# Crystals of three elements compared by Debye temperature, shear modulus, mean nearest-neighbour distance and band gap

The table lists the Debye temperature, shear modulus, mean nearest-neighbour distance and band gap of 9 crystals of three elements, calculated with LDA in CP2K 2026.2.

| crystal | structure | elastic Debye temperature (K) | shear modulus (GPa) | mean nearest-neighbour distance (Å) | band gap (eV) |
|---|---|---|---|---|---|
| MoGeO4 | Cmmm | 679.6 | 125.10 | 1.880 | 0.0 |
| ZrCoAs | half-Heusler | 453.7 | 93.30 | 2.479 | 1.2 |
| CaIn2O4 | spinel | 366.3 | 39.08 | 2.192 | 2.0 |
| Al4Sb3As | P3m1 | 308.8 | 33.05 | 2.563 | 0.4 |
| In2AsP | P3m1 | 265.1 | 29.81 | 2.555 | 0.0 |
| InAlSb2 | P-4m2 | 241.2 | 26.97 | 2.689 | 0.6 |
| Pb6SeS5 | P-3m1 | 237.2 | 36.08 | 2.913 | 0.0 |
| In2BiAs | I-42d | 189.5 | 21.83 | 2.692 | 0.0 |
| Hg4TeS3 | I-42m | 152.5 | 14.64 | 2.558 | 0.0 |

Crystals with a higher shear modulus mostly have a higher Debye temperature as well. The tendency does not hold for Pb6SeS5 and In2AsP. Although Pb6SeS5 has the higher shear modulus of the two (36.08 GPa, 29.81 GPa), its Debye temperature of 237.2 K is lower than the 265.1 K of In2AsP. The shear modulus ranges from 14.64 GPa for Hg4TeS3 to 125.10 GPa for MoGeO4.

Band gaps calculated with LDA are usually smaller than measured ones.